## Computed density, formation energy and mean nearest-neighbour distance for a set of crystals that contain indium

We calculated the density, formation energy and mean nearest-neighbour distance of 12 crystals that contain indium with PBEsol as implemented in VASP, and the values are collected in the table. The mean atomic mass in the table was obtained from the chemical formula and was not a result of the calculations.

| crystal | structure | mean atomic mass (u) | density (g/cm³) | formation energy (eV/atom) | mean nearest-neighbour distance (Å) |
|---|---|---|---|---|---|
| AlGa4In3P8 | Pm | 56.13 | 4.2 | -0.33 | 2.395 |
| InN | P6_3/mmc | 64.41 | 8.2 | 0.39 | 2.344 |
| InAgSO | R3m | 67.69 | 7.0 | -0.61 | 2.416 |
| In5AuS8 | F-43m | 73.40 | 5.4 | -0.52 | 2.505 |
| Ga2InAs3 | C222_1 | 79.84 | 5.4 | -0.26 | 2.484 |
| TiIn | P4/mmm | 81.34 | 7.3 | -0.22 | 2.961 |
| GaInSe2 | I4/mcm | 85.62 | 5.8 | -0.47 | 2.614 |
| GaIn4As5 | Imm2 | 90.36 | 5.5 | -0.21 | 2.564 |
| GaIn4Sb4P | Imm2 | 104.70 | 5.6 | -0.07 | 2.665 |
| Ga3In4Sb6As | R3m | 105.28 | 5.6 | -0.09 | 2.678 |
| In4Pd | C2/m | 113.14 | 8.3 | -0.14 | 2.842 |
| InBi | CsCl type | 161.90 | 9.6 | 0.04 | 3.312 |

In most cases, a larger mean nearest-neighbour distance was accompanied by a higher mean atomic mass. The trend was broken by TiIn and GaIn4Sb4P: although the mean nearest-neighbour distance was larger for TiIn (2.961 Å) than for GaIn4Sb4P (2.665 Å), the mean atomic mass of TiIn was lower, at 81.34 u against 104.70 u. The mean nearest-neighbour distance ranged from 2.344 Å for InN to 3.312 Å for InBi.